Maximum shift of a host atom and outward shift of the neighbours calculated for point defects in crystals that contain nickel

What follows is a table of 10 point defects in crystals that contain nickel. The maximum shift of a host atom and outward shift of the neighbours given for each were calculated in LAMMPS with EAM.

| crystal | crystal structure | defect | max. shift of a host atom (Å) | mean outward shift of neighbours (Å) |
|---|---|---|---|---|
| ZrNi5 | F-43m | Zr-on-Ni antisite (16-fold site), cell of 24 atoms | 0.08 | 0.036 |
| ZrNi2 | cubic Laves | Zr-on-Ni antisite, cell of 24 atoms | 0.09 | 0.083 |
| ZrNi3 | P6_3/mmc | Ni vacancy, cell of 23 atoms | 0.44 | -0.014 |
| FeNi6Pt | P4/mmm | Ni vacancy (next to 4 Fe and 8 Ni), cell of 31 atoms | 0.04 | -0.032 |
| NiCuPt | half-Heusler | Ni vacancy, cell of 23 atoms | 0.73 | -0.734 |
| Ni2Cu | CdI2 type | Cu vacancy, cell of 26 atoms | 0.04 | -0.036 |
| FeCoNi6 | P4/mmm | Co-on-Ni antisite (next to 4 Fe and 8 Ni), cell of 32 atoms | 0.00 | 0.000 |
| Fe7Ni | Cmmm | Fe-on-Ni antisite, cell of 32 atoms | 0.02 | 0.018 |
| CoNiCu | P3m1 | Ni-on-Co antisite, cell of 27 atoms | 0.00 | -0.001 |
| Fe4Co3Ni | Im-3m | Fe-on-Ni antisite, cell of 32 atoms | 0.00 | -0.002 |

Taking the 4 crystals that contain iron on their own, we find a mean maximum shift of a host atom of 0.01 Å. For the remaining crystals the mean is 0.23 Å. One looks in vain here for a clear link between the maximum shift of a host atom and the outward shift of the neighbours.